Computed values of density and volume per atom: crystals of three elements

This table contains calculated density and volume per atom for 10 crystals of three elements. Method: MACE-MPA-0. Program: MACE 0.3.16. Unlike the other quantities, the mean atomic mass requires no calculation beyond the formula.

<table>
<tr><th>crystal</th><th>structure</th><th>density (g/cm³)</th><th>mean atomic mass (u)</th><th>volume per atom (Å³)</th></tr>
<tr><td>LiPS3</td><td>C2/m</td><td>2.011</td><td>26.82</td><td>22.14</td></tr>
<tr><td>LiMnF3</td><td>Pccn</td><td>3.194</td><td>23.77</td><td>12.36</td></tr>
<tr><td>MoSnO5</td><td>Amm2</td><td>4.853</td><td>42.09</td><td>14.40</td></tr>
<tr><td>Al2PbO4</td><td>Ama2</td><td>5.196</td><td>46.45</td><td>14.85</td></tr>
<tr><td>Zn2TeSe</td><td>Cm</td><td>5.242</td><td>84.33</td><td>26.72</td></tr>
<tr><td>Zr5Mn5Si6</td><td>P31m</td><td>5.828</td><td>56.21</td><td>16.01</td></tr>
<tr><td>LaCoSi</td><td>P4/nmm</td><td>6.302</td><td>75.31</td><td>19.84</td></tr>
<tr><td>HgCdTe2</td><td>R3m</td><td>6.392</td><td>142.05</td><td>36.90</td></tr>
<tr><td>Pb5Te3Se2</td><td>C2/m</td><td>7.840</td><td>157.67</td><td>33.40</td></tr>
<tr><td>Nb2Co7Mo4</td><td>R3m</td><td>9.649</td><td>75.55</td><td>13.00</td></tr>
</table>

Of all entries, HgCdTe2 has the largest volume per atom, 36.90 Å³, and LiMnF3 the smallest volume per atom, 12.36 Å³. Crystals with a larger volume per atom tend to have a higher mean atomic mass. An exception is LiPS3: its volume per atom is larger than that of Nb2Co7Mo4 (22.14 Å³ against 13.00 Å³), but its mean atomic mass is lower (26.82 u against 75.55 u). Averaged over the 3 crystals that contain tellurium, the volume per atom is 32.34 Å³. Over the others it is 16.09 Å³.